# Results for crystals that contain calcium: effective electron mass, volume per atom and density

For each of 9 crystals that contain calcium, the table gives the effective electron mass, volume per atom and density as calculated with PBEsol in VASP 6.6.1.

```json
[
  {"crystal": "CaSnNCl", "structure": "R3m", "electron mass (mₑ)": 0.93, "volume per atom (Å³)": 20.3, "density (g/cm³)": 4.3},
  {"crystal": "CaLaAlO4", "structure": "I4mm", "electron mass (mₑ)": 0.63, "volume per atom (Å³)": 11.9, "density (g/cm³)": 5.4},
  {"crystal": "SrCaO2", "structure": "R-3m", "electron mass (mₑ)": 0.52, "volume per atom (Å³)": 15.2, "density (g/cm³)": 4.4},
  {"crystal": "CaTaNO2", "structure": "P4mm", "electron mass (mₑ)": 0.52, "volume per atom (Å³)": 13.1, "density (g/cm³)": 6.8},
  {"crystal": "Ca2MgAs2H4O10", "structure": "P-1", "electron mass (mₑ)": 0.46, "volume per atom (Å³)": 10.4, "density (g/cm³)": 3.5},
  {"crystal": "CaAl2SnO6", "structure": "R-3", "electron mass (mₑ)": 0.43, "volume per atom (Å³)": 12.4, "density (g/cm³)": 4.1},
  {"crystal": "Ca4Te3S", "structure": "Pm-3m", "electron mass (mₑ)": 0.34, "volume per atom (Å³)": 29.2, "density (g/cm³)": 4.1},
  {"crystal": "Ca3CdO4", "structure": "Pm-3m", "electron mass (mₑ)": 0.23, "volume per atom (Å³)": 13.4, "density (g/cm³)": 4.6},
  {"crystal": "CaAlPbBiO6", "structure": "F-43m", "electron mass (mₑ)": 0.21, "volume per atom (Å³)": 12.4, "density (g/cm³)": 7.7}
]
```

Across the table, the volume per atom and the density vary without a clear pattern between them. The density follows from two numbers: the mean atomic mass in u and the volume per atom in Å³. Their ratio, times 1.6605, is the density in g/cm³. Of the crystals in the table, Ca4Te3S has the largest volume per atom, at 29.2 Å³, and Ca2MgAs2H4O10 has the smallest volume per atom, at 10.4 Å³.